Below are 15 crystals of space group Pmm2. For each, the volume per atom, shear modulus and bulk modulus are given. The values come from PET-MAD-S 1.6+D3(BJ) calculations in UPET.

```
crystal,volume per atom (Å³),shear modulus (GPa),bulk modulus (GPa)
AlGaIn2Sb4,31.486,23.0,47
MgCd3Te2SeS,29.800,14.9,46
In6Sb2As3P,29.520,24.4,55
Mg2Cd2Te2SeS,29.281,15.3,45
Mg3CdTe2SeS,28.828,15.1,45
In4SbAsP2,28.066,25.6,58
Cd3HgSe2S2,26.826,13.7,56
AlGaIn2As4,25.138,31.8,63
Zn2Cd2TeS3,24.039,22.0,61
MgZn2CdTeS3,23.399,23.0,61
Mg2Zn2TeS3,22.915,24.0,61
WMo3Se2S6,18.513,40.2,55
TaReMo2S8,18.045,41.6,58
WMo3S8,17.870,45.4,63
YSc3In2N6,12.196,121.9,190
```

AlGaIn2Sb4 has the largest volume per atom in the table, 31.486 Å³. YSc3In2N6 has the smallest volume per atom, 12.196 Å³. In most cases a larger volume per atom goes with a lower bulk modulus. This is a tendency, not a law. Compare AlGaIn2As4 and TaReMo2S8. The volume per atom of AlGaIn2As4 is larger: 25.138 Å³ against 18.045 Å³. But its bulk modulus is higher: 63 GPa against 58 GPa. In4SbAsP2 is also an exception. Its volume per atom is larger than that of WMo3Se2S6, 28.066 Å³ against 18.513 Å³. Yet its bulk modulus is higher: 58 GPa against 55 GPa. Of the crystals listed, 3 contain molybdenum. Mean volume per atom: 18.143 Å³. Mean for the remainder: 25.958 Å³.

Some of these crystals exist only as calculations. Whether all of them can be made is not shown here.